Log entry: maximum zone-centre phonon frequency without LO shift, volume per atom and density of crystals that contain tungsten

This entry collects maximum zone-centre phonon frequency without LO shift, volume per atom and density of 13 crystals that contain tungsten. We calculated everything with PET-OMAD-S, using UPET 0.3.1. The column for mean atomic mass is just taken from the formula, no calculation involved.

| crystal | structure | max. phonon at Γ, no LO shift (cm⁻¹) | mean atomic mass (u) | volume per atom (Å³) | density (g/cm³) |
|---|---|---|---|---|---|
| NbW3 | P2/m | 234 | 161 | 16.098 | 16.619 |
| AgW2 | Fmmm | 182 | 159 | 15.972 | 16.480 |
| PtWSi | Pnma | 421 | 136 | 14.311 | 15.742 |
| W5Mo2C7 | Cm | 677 | 85 | 10.277 | 13.794 |
| TaNb2WC4 | R3m | 696 | 75 | 10.818 | 11.487 |
| AlNi2W | Heusler | 303 | 82 | 12.514 | 10.888 |
| TaW4Si9Ge | I4mm | 424 | 83 | 13.724 | 10.016 |
| HfWO4 | Cmmm | 721 | 71 | 11.816 | 9.986 |
| ZrW3O8 | P2/m | 725 | 64 | 11.448 | 9.316 |
| W3MoSi8 | P2/m | 422 | 73 | 13.350 | 9.040 |
| ZnCdW2O8 | P2 | 871 | 56 | 11.752 | 7.930 |
| W2Te3O3 | Cmmm | 718 | 100 | 23.029 | 7.197 |
| W3TeO12 | Amm2 | 1035 | 54 | 14.003 | 6.456 |

There is a general tendency for a higher density to come with a lower maximum zone-centre phonon frequency without LO shift. TaNb2WC4 and W3MoSi8 don't fit this. The density of TaNb2WC4 is higher (11.487 g/cm³ vs. 9.040 g/cm³), but its maximum zone-centre phonon frequency without LO shift of 696 cm⁻¹ is higher than the 422 cm⁻¹ of W3MoSi8. The density of NbW3 is highest in the table at 16.619 g/cm³, while that of W3TeO12 is lowest at 6.456 g/cm³.

Keep in mind that these calculations say nothing about whether every crystal here can actually be made. Some exist only on paper.